## Films that contain boron: calculated mean nearest-neighbour distance and surface energy

Calculations with PBEsol in the unnamed plane-wave code have given us the mean nearest-neighbour distance and surface energy of 7 films that contain boron, which are set out in the table below.

| crystal | crystal structure | film | mean nearest-neighbour distance (Å) | surface energy (J/m²) |
|---|---|---|---|---|
| Ga4BSb2As3(11-20) | R3m | 6.0 Å | 2.3913 | 0.68 |
| InAg2BS4(100) | I-4 | 8.3 Å | 2.1016 | 0.69 |
| AlB2AsP2(11-20) | P3m1 | 8.3 Å | 2.0481 | 0.79 |
| Ru2B3(10-10) | P6_3/mmc | 5.0 Å | 1.9701 | 2.88 |
| CoB(001) | Pnma | 7.8 Å | 1.9037 | 3.60 |
| RuB2(100) | Pmmn | 11.4 Å | 1.8967 | 2.89 |
| CaPdBN(100) | P4/nmm | 16.8 Å | 1.8270 | 1.39 |

There is a general tendency for the mean nearest-neighbour distance to be smaller where the surface energy is higher, even if not every crystal follows it. The comparison between CoB(001) and CaPdBN(100) runs the other way. Although the surface energy of CoB(001) is higher, at 3.60 J/m² against 1.39 J/m², its mean nearest-neighbour distance is larger, at 1.9037 Å against 1.8270 Å.